## Computed maximum gap near the Fermi level and maximum atomic spin moment across point defects in crystals that contain sulfur

For 17 point defects in crystals that contain sulfur, the maximum gap near the Fermi level and maximum atomic spin moment were calculated with HSE06, using VASP 6.6.1, and the results are collected in the table. The structures used here had been relaxed beforehand with a different method, r2SCAN.

| crystal | crystal structure | defect | max. gap near the Fermi level (eV) | max. spin moment of an atom (μB) |
|---|---|---|---|---|
| Cu2ZnSnS4 | I-42m | Mn-doped, cell of 32 atoms | 0.886 | 4.14 |
| KCrS2 | R-3m | 25% Sr | 1.595 | 3.77 |
| NaCrS2 | R-3m | Cr vacancy, cell of 27 atoms | 1.674 | 3.08 |
| Cu2HgSnS4 | I-42m | V-doped, cell of 32 atoms | 1.061 | 1.27 |
| ZnS | P6_3mc | Pt-doped, cell of 32 atoms | 1.106 | 0.97 |
| Sn4Se3S5 | R3m | Nb-doped, cell of 24 atoms | 0.468 | 0.67 |
| ScBiSO2 | P-6m2 | N-doped, cell of 30 atoms | 1.793 | 0.57 |
| ZnCd2Se2S | Cm | 16.7% Cu | 0.996 | 0.39 |
| CsGaS2 | C2/c | Ga vacancy, cell of 31 atoms | 2.350 | 0.37 |
| MgS | rock salt | 12.5% As | 1.985 | 0.34 |
| KYS2 | R-3m | P-doped, cell of 52 atoms | 1.785 | 0.31 |
| Zn2Cd2SeS3 | R3m | Cd vacancy (site 1 of 2), cell of 31 atoms | 1.929 | 0.28 |
| CuCSN | R3m | B-doped, cell of 52 atoms | 2.830 | 0.24 |
| InS | – | Ge-doped, sheet, cell of 36 atoms | 1.685 | 0.12 |
| MgIn4CdS8 | F-43m | 12.5% Zn | 2.176 | 0.11 |
| LiZnPS4 | I-4 | Sn-doped, cell of 35 atoms | 3.784 | 0.09 |
| BaS | rock salt | 6.25% La | 2.695 | 0.04 |

Crystals with a larger maximum atomic spin moment tend to have a smaller maximum gap near the Fermi level. The maximum atomic spin moment of the Ga vacancy in CsGaS2 is larger than that of Ge-doped InS, 0.37 μB compared with 0.12 μB, and still its maximum gap near the Fermi level is larger: 2.350 eV for the Ga vacancy in CsGaS2, 1.685 eV for Ge-doped InS. Averaged over the 3 crystals that contain tin, the maximum gap near the Fermi level is 0.805 eV, and over the remaining ones it is 2.027 eV. The maximum gap near the Fermi level spans from 0.468 eV for Nb-doped Sn4Se3S5 to 3.784 eV for Sn-doped LiZnPS4.